## Values of elastic constant C11, longitudinal speed of sound and bulk modulus for crystals that contain tantalum

Calculations with SevenNet-0 in SevenNet yield the elastic constant C11, longitudinal speed of sound and bulk modulus of the 10 crystals that contain tantalum in the table.

| crystal | structure | C11 (GPa) | longitudinal speed of sound (km/s) | bulk modulus (GPa) |
|---|---|---|---|---|
| TaW2Mo | Heusler | 313.83 | 4.387 | 267.62 |
| TaW2Mo | F-43m | 328.72 | 4.518 | 274.76 |
| LiTaO2 | P6_3/mmc | 273.21 | 5.042 | 162.67 |
| TaMnAlCo | F-43m | 241.28 | 5.183 | 195.82 |
| TaNbCo6 | P4/mmm | 281.00 | 5.349 | 225.27 |
| Ba2HfTaO6 | Fm-3m | 281.65 | 5.499 | 154.65 |
| Ta2Co12P7 | P-6 | 271.47 | 5.587 | 215.67 |
| TaWMoN3 | P3m1 | 505.30 | 6.142 | 363.45 |
| YTaSiGeO8 | I-4 | 302.52 | 6.323 | 182.47 |
| Li2TaNbO6 | R-3 | 227.05 | 6.361 | 126.14 |

The bulk modulus of TaWMoN3, 363.45 GPa, is the highest in the table, and that of Li2TaNbO6, 126.14 GPa, is the lowest. A higher elastic constant C11 mostly goes with a higher bulk modulus. An exception is Ba2HfTaO6: its elastic constant C11 is higher than that of TaMnAlCo (281.65 GPa against 241.28 GPa), yet its bulk modulus is lower (154.65 GPa against 195.82 GPa). Averaged over the 3 crystals that contain molybdenum, the bulk modulus is 301.94 GPa, against 180.38 GPa for the rest.